# Table of crystals of space group Pm with mean nearest-neighbour distance, band gap and density

The following table holds mean nearest-neighbour distance, band gap and density of 8 crystals of space group Pm, as computed with SCAN in VASP.

```
crystal        mean nearest-neighbour distance (Å)  band gap (eV)  density (g/cm³)
Mg2BeCd2HgTe6                                2.679            1.4            5.403
Mg2BeCd2HgSe6                                2.474            1.5            5.161
PdPt2RuGe4                                   2.460            0.0           11.795
Ni2PdRuGe4                                   2.391            0.0            9.012
Si5Ge7                                       2.389            0.6            4.160
Mg2BeCd2HgS6                                 2.351            2.0            4.199
Si2Ge3SnPbC                                  2.237            0.0            5.607
SiGe5N8                                      1.811            2.8            4.907
```

- The band gap declines steadily down the group: Mg2BeCd2HgS6 2.0 eV, Mg2BeCd2HgSe6 1.5 eV, Mg2BeCd2HgTe6 1.4 eV. Only one element differs between neighbours.
- The band gap and the density tend to move in opposite directions: a larger band gap usually comes with a lower density.
- Mg2BeCd2HgSe6 and Si5Ge7 do not fit the tendency. With the larger band gap (1.5 eV against 0.6 eV), Mg2BeCd2HgSe6 still has the higher density (5.161 g/cm³ against 4.160 g/cm³).
- The 3 crystals that contain cadmium have a mean band gap of 1.6 eV. The others average 0.7 eV.